**Values of degree of spin polarisation near the Fermi level and net spin moment per atom for crystals of space group Amm2**

For each of 14 crystals of space group Amm2, the table gives the degree of spin polarisation near the Fermi level and net spin moment per atom as calculated with PBEsol in GPAW 26.7.0.

\begin{tabular}{lrr}
\hline
crystal & degree of spin polarisation (\%) & net moment per atom (μB) \\
\hline
Cr3Fe3Ge2 & 1.67 & 0.8 \\
Co4NiRu3 & 2.83 & 0.7 \\
ZrCo2SnH6 & 7.91 & 0.0 \\
TiFe3NiPt & 12.22 & 1.0 \\
Al3CoNiPt & 14.85 & 0.1 \\
CrW2As2C & 15.23 & 0.1 \\
Co3PtSi4 & 29.93 & 0.2 \\
Co7Rh & 32.88 & 1.5 \\
Mn2Fe5Co & 36.08 & 1.8 \\
Co3Cu3Sn2 & 36.80 & 0.2 \\
TaMnC2 & 36.93 & 0.2 \\
Fe3Co4Ni & 46.12 & 1.8 \\
Co3PtRu2Si3 & 49.92 & 0.5 \\
KZr2TiO6 & 99.97 & 0.1 \\
\hline
\end{tabular}

Crystals that contain iron (4 in the table) average 1.4 μB in net spin moment per atom, against 0.4 μB for the others. The degree of spin polarisation near the Fermi level does not follow the net spin moment per atom in any consistent way here.